# Crystals with the rock-salt structure: calculated density and volume per atom

This table collects calculated density and volume per atom for 8 crystals with the rock-salt structure, obtained with r2SCAN in the unnamed plane-wave code. Unlike the other columns, the mean atomic mass comes directly from the formula, not from the calculations.

| crystal | density (g/cm³) | volume per atom (Å³) | mean atomic mass (u) |
|---|---|---|---|
| WGe | 12.68 | 16.81 | 128.24 |
| ScTl | 7.96 | 26.00 | 124.67 |
| EuS | 6.03 | 25.33 | 92.01 |
| CoSi | 5.82 | 12.41 | 43.51 |
| BaBr | 5.07 | 35.59 | 108.62 |
| ZnS | 4.99 | 16.21 | 48.72 |
| MgO | 3.60 | 9.29 | 20.15 |
| LiCl | 2.11 | 16.70 | 21.20 |

The largest volume per atom in the table belongs to BaBr (35.59 Å³), the smallest to MgO (9.29 Å³). Most crystals with a larger volume per atom also show a higher mean atomic mass, although the pattern is not strict. Compare BaBr and WGe: the volume per atom is 35.59 Å³ for BaBr and 16.81 Å³ for WGe, yet the mean atomic mass of BaBr, 108.62 u, is lower than that of WGe, 128.24 u. In volume per atom, WGe and LiCl are close, at 16.81 Å³ and 16.70 Å³, yet in mean atomic mass they are well apart, at 128.24 u and 21.20 u.